The density, lattice parameter b and lattice parameter a shown below for 9 crystals of space group P2/m that contain oxygen were calculated with PBEsol, with every run done in ABINIT 10.8.3.

| crystal | density (g/cm³) | b (Å) | a (Å) |
|---|---|---|---|
| ScInCu2O4 | 5.545 | 3.255 | 5.6599 |
| TaNbO5 | 4.841 | 3.557 | 5.6784 |
| GaInCu2O4 | 6.370 | 3.135 | 5.4663 |
| AlInCu2O4 | 5.900 | 3.058 | 5.4084 |
| AlGaCu2O4 | 5.753 | 2.905 | 5.0472 |
| ScAlCu2O4 | 4.882 | 3.021 | 5.2770 |
| Zr2HfGeO8 | 6.582 | 3.159 | 4.7318 |
| HfGeSn2O8 | 7.384 | 3.142 | 4.6914 |
| Ti3SiO8 | 4.265 | 2.872 | 4.4894 |

The density ranges from 4.265 g/cm³ for Ti3SiO8 to 7.384 g/cm³ for HfGeSn2O8. We see no consistent pattern linking lattice parameter b to density among these crystals.